Calculated effective hole mass, effective electron mass and minimum direct gap for 10 crystals that contain magnesium are tabulated here. Method: mBJ, program: VASP. Before these runs, all structures were relaxed using r2SCAN. The mean atomic mass is not a calculated result. It follows from the formula.

| crystal | structure | hole mass (mₑ) | mean atomic mass (u) | electron mass (mₑ) | minimum direct gap (eV) |
|---|---|---|---|---|---|
| Mg2AlAgSe4 | I-42m | 2.041 | 62.4 | 0.2 | 3.024 |
| MgZn4O5 | P6_3mc | 1.467 | 36.6 | 0.4 | 2.896 |
| MgHfCdGeO6 | R3 | 2.056 | 48.4 | 0.4 | 5.067 |
| Y2Mg3As4 | P-43m | 0.608 | 61.2 | 0.5 | 2.178 |
| Y2Mg3P4 | P-43m | 0.709 | 41.6 | 0.5 | 2.314 |
| MgScGaO4 | R3m | 1.683 | 29.0 | 0.6 | 5.428 |
| CaMgHN | I-4m2 | 1.076 | 19.8 | 0.6 | 2.779 |
| MgSnS3 | Cm | 1.271 | 47.8 | 1.2 | 1.613 |
| BaMgZrHfO6 | I-4 | 1.524 | 52.7 | 1.3 | 5.056 |
| MgCr2O4 | I4_1/amd | 2.518 | 27.5 | 2.0 | 3.476 |

The effective hole mass spans 0.608 mₑ (Y2Mg3As4) to 2.518 mₑ (MgCr2O4). The minimum direct gap and the effective hole mass tend to rise together, with some exceptions. The comparison between MgScGaO4 and MgCr2O4 breaks the pattern. The minimum direct gap is 5.428 eV for MgScGaO4 and 3.476 eV for MgCr2O4, but the effective hole mass of MgScGaO4, 1.683 mₑ, is smaller than the 2.518 mₑ found for MgCr2O4. Crystals that contain oxygen, 5 in all, show a mean effective hole mass of 1.850 mₑ. For the others the mean is 1.141 mₑ.